Here are 7 films that contain zirconium together with their work function and density of states near the Fermi level. These values are calculated, not measured: the method is PBE+rVV10L, and the program is VASP 6.6.1. The atomic positions and cell shapes were taken from a relaxation with PBE.

```
crystal          crystal structure                    film  work function (eV)  DOS within 0.2 eV of the Fermi level (states/eV per atom)
ZrHf2CN2(001)               I4/mmm                  20.8 Å               2.590                                                        0.2
Zr2Ti3N5(110)                    –  8 Å, Zr at the surface               3.449                                                        0.6
ZrTiMo2Si4(100)                  –  8 Å, Zr at the surface               3.916                                                        0.6
Zr3Al(111)                       –  8 Å, Al at the surface               4.127                                                        1.8
Zr9AlCd2(111)                    –  8 Å, Cd at the surface               4.143                                                        1.5
Zr9AlTl2(111)                    –  8 Å, Tl at the surface               4.183                                                        1.7
Mg2Zr9Al(111)                    –  8 Å, Mg at the surface               4.191                                                        1.6
```

If we sort by work function, Mg2Zr9Al(111) comes out on top with 4.191 eV and ZrHf2CN2(001) ends up last with 2.590 eV. There is a clear tendency here: where the density of states near the Fermi level is higher, the work function is usually larger too. An exception appears with Zr3Al(111) and Mg2Zr9Al(111). Although Zr3Al(111) has the higher density of states near the Fermi level (1.8 states/eV per atom against 1.6 states/eV per atom), its work function of 4.127 eV is smaller than the 4.191 eV of Mg2Zr9Al(111). The mean work function is 4.161 eV for the 4 crystals that contain aluminium and 3.318 eV for those that do not.